Calculated here with r2SCAN in VASP 6.6.1: volume per atom and density of 8 crystals of space group I4_1/amd, one row per crystal. The column for mean atomic mass is fixed by each formula and was not calculated.

| crystal | volume per atom (Å³) | density (g/cm³) | mean atomic mass (u) |
|---|---|---|---|
| B | 8.2 | 2.18 | 10.81 |
| As2S | 20.0 | 5.04 | 60.63 |
| As2Se | 21.6 | 5.87 | 76.27 |
| As2Te | 24.3 | 6.32 | 92.48 |
| Zr | 23.4 | 6.48 | 91.22 |
| Bi2Te | 35.4 | 8.53 | 181.85 |
| Ag | 19.1 | 9.38 | 107.87 |
| Rh | 15.2 | 11.23 | 102.91 |

At the top of the range sits Rh, with a density of 11.23 g/cm³. B is at the bottom with 2.18 g/cm³. Sorting by density roughly sorts by mean atomic mass as well, with a higher density usually meaning a higher mean atomic mass. Compared with Bi2Te, Rh has a higher density, 11.23 g/cm³ against 8.53 g/cm³, and nevertheless a lower mean atomic mass, 102.91 u against 181.85 u. Bi2Te is less dense than Rh even though its atoms are heavier. The reason is that they take up more room, 35.4 Å³ per atom against 15.2 Å³. As the varied element moves down its group (As2S 5.04 g/cm³, As2Se 5.87 g/cm³, As2Te 6.32 g/cm³), the density grows at each step.